A table of bismuth-doped crystals: change in volume per atom and density of states near the Fermi level

Using r2SCAN in the unnamed plane-wave code, we calculated the change in volume per atom and density of states near the Fermi level of 9 bismuth-doped crystals, and the results are collected in the table below.

\begin{tabular}{lrrrr}
\hline
crystal & crystal structure & defect & change in volume (\%) & DOS within 0.4 eV of the Fermi level (states/eV per atom) \\
\hline
Si2GeSnC2 & I-4m2 & Bi-doped, cell of 30 atoms & 2.4 & 0.11 \\
Si3Ge6Sn & R3m & Bi-doped, cell of 30 atoms & 2.6 & 0.14 \\
CaMgSi2Ge2 & R3m & Bi-doped, cell of 24 atoms & 3.7 & 0.25 \\
FeTe2 & Pnnm & Bi-doped, cell of 24 atoms & 0.3 & 0.32 \\
ThRu2Ge2 & I4/mmm & Bi-doped, cell of 25 atoms & 2.7 & 0.43 \\
ScS & rock salt & Bi-doped, cell of 54 atoms & 3.5 & 0.44 \\
RuO2 & Pa-3 & Bi-doped, cell of 24 atoms & 6.0 & 0.56 \\
Ti & P6/mmm & Bi-doped, cell of 36 atoms & 1.5 & 1.07 \\
La2Sb & I4/mmm & Bi-doped, cell of 30 atoms & 0.4 & 1.10 \\
\hline
\end{tabular}

There is no obvious pattern linking the change in volume per atom to the density of states near the Fermi level in this set. The 3 crystals that contain silicon have a mean density of states near the Fermi level of 0.17 states/eV per atom, against 0.65 states/eV per atom for the rest. No crystal in the table has a density of states near the Fermi level above that of Bi-doped La2Sb, which comes to 1.10 states/eV per atom, and none falls below that of Bi-doped Si2GeSnC2, at 0.11 states/eV per atom.